Crystals that contain niobium: net spin moment per atom and density of states near the Fermi level

Calculated with PBEsol in VASP, the net spin moment per atom and density of states near the Fermi level of 6 crystals that contain niobium are summarized in the following table.

| crystal | structure | net moment per atom (μB) | DOS within 0.2 eV of the Fermi level (states/eV per atom) |
|---|---|---|---|
| NbMnSn2 | P2_1 | 0.7 | 0.70 |
| BaNbMnSb2 | I-4m2 | 0.4 | 0.58 |
| HfNb2CrC4 | R3m | 0.2 | 0.45 |
| Hf2Nb2CrN5 | I4/mmm | 0.2 | 0.44 |
| NbRuPb2O6 | I4/m | 0.1 | 0.34 |
| Ba2NbVO6 | P4/mmm | 0.2 | 0.29 |

There is a clear tendency for the density of states near the Fermi level to be higher in crystals whose net spin moment per atom is larger. Exceptions do occur. Ba2NbVO6 has a larger net spin moment per atom than NbRuPb2O6 (0.2 μB against 0.1 μB), yet its density of states near the Fermi level is lower (0.29 states/eV per atom against 0.34 states/eV per atom). The density of states near the Fermi level ranges from 0.29 states/eV per atom for Ba2NbVO6 to 0.70 states/eV per atom for NbMnSn2.